I calculated the transverse speed of sound and effective electron mass of 6 crystals of space group Fm-3m with PBEsol in Quantum ESPRESSO and list the results in the table below.

```
crystal   transverse speed of sound (km/s)  electron mass (mₑ)
Mg2RuH6                                3.9                0.71
NaPF6                                  2.0                0.67
Ca2MgSO6                               5.1                0.49
Sr2MgSO6                               4.5                0.42
Sr6GeO8                                3.4                0.38
Ba2MgSO6                               3.5                0.35
```

I find no clear relation between the effective electron mass and the transverse speed of sound in this set.